# Results for films that contain oxygen: electron affinity, minimum direct gap and ionisation energy

We calculated the electron affinity, minimum direct gap and ionisation energy of 17 films that contain oxygen with PBE+D3, running CP2K, and the values are set out in the table below. Before these calculations, the structures had been relaxed with a different method, PBE.

```
crystal	crystal structure	film	electron affinity (eV)	minimum direct gap (eV)	ionisation energy (eV)
La2SO2(11-20)	P-3m1	6.1 Å	1.68	2.3	3.850
LaLuO3(11-20)	P3m1	5.6 Å	1.36	2.9	3.955
Li2O(111)	antifluorite	10.7 Å	0.80	3.3	4.109
MgZnO2(10-10)	R-3m	4.4 Å	3.27	0.8	4.113
Mg3Zn2O5(100)	C2/m	17.5 Å	3.97	0.3	4.253
Mg5CdO6(100)	C2/m	9.2 Å	3.60	1.0	4.552
Na2BiSbO4(100)	C2	5.9 Å	3.25	2.1	5.320
MgZn3O4(11-20)	P3m1	4.9 Å	4.05	1.9	5.927
AlInO3(11-20)	R3c	10.4 Å	5.02	1.7	6.746
Ag2O3(010)	Fdd2	9.7 Å	6.74	0.3	6.915
Al2O3(11-20)	R-3c	9.6 Å	3.85	3.2	7.035
Si5S2O8(001)	–	9 Å, S at the surface	4.24	2.9	7.070
SiGeO4(001)	P2_1/c	9.4 Å	4.65	2.5	7.136
Ga2O3(10-11)	R-3c	8.4 Å	5.55	1.8	7.330
SnSiO4(100)	P-42_1m	11.3 Å	5.72	1.8	7.497
AlPO4(001)	P2_1	9.0 Å	4.11	3.8	7.808
SiO2(0001)	P3_121	7.4 Å	4.89	3.7	8.545
```

The largest electron affinity in the table was that of Ag2O3(010), 6.74 eV, and the smallest was that of Li2O(111), 0.80 eV. Crystals with a larger electron affinity tended to have a higher ionisation energy as well.

This did not hold for Ag2O3(010) and AlPO4(001). The electron affinity of Ag2O3(010) was larger (6.74 eV against 4.11 eV), while its ionisation energy was lower (6.915 eV against 7.808 eV). The electron affinity of MgZn3O4(11-20), 4.05 eV, lay close to that of AlPO4(001), 4.11 eV. Their ionisation energy, on the other hand, was clearly different: 5.927 eV against 7.808 eV.